Calculations with PET-MAD-S 1.6+D3(BJ) in UPET supply the formation energy and estimated Vickers hardness of the 11 crystals that contain antimony shown below.

```
crystal        structure  formation energy (eV/atom)  estimated Vickers hardness (GPa)
In7Sb4P3             R3m                     -0.2156                               3.4
AlGaIn6Sb6P2        Imm2                     -0.2224                               3.5
In3SbAsP            P3m1                     -0.2733                               3.6
Ga6In6Sb9AsP2         P1                     -0.2319                               4.1
In10SbAsP8            Pm                     -0.3257                               4.2
Al2In2SbAs2P          Pm                     -0.3885                               4.6
AlGa3Sb3As           R3m                     -0.2792                               4.9
Al3Ga3Sb3As2P       P31m                     -0.3499                               5.3
Al3Ga3Sb3AsP2       P31m                     -0.3520                               5.3
AlGa4Sb3AsP           Cm                     -0.2960                               5.4
Al6SbAs4P           C222                     -0.5293                               5.9
```

The estimated Vickers hardness generally decreases as the formation energy increases. Where the formation energy is higher, the estimated Vickers hardness is for the most part lower. Compare AlGa4Sb3AsP and Al2In2SbAs2P: the formation energy is higher for AlGa4Sb3AsP (-0.2960 eV/atom against -0.3885 eV/atom), whereas the estimated Vickers hardness of AlGa4Sb3AsP is higher (5.4 GPa against 4.6 GPa). This does not follow the tendency. The same irregularity appears in the comparison of AlGa3Sb3As with In10SbAsP8. Here the formation energy of AlGa3Sb3As (-0.2792 eV/atom) is higher than that of In10SbAsP8 (-0.3257 eV/atom), and yet the estimated Vickers hardness of AlGa3Sb3As is higher, 4.9 GPa against 4.2 GPa.

It should be borne in mind that such calculations do not establish whether all these crystals can be made. Some of them are purely hypothetical.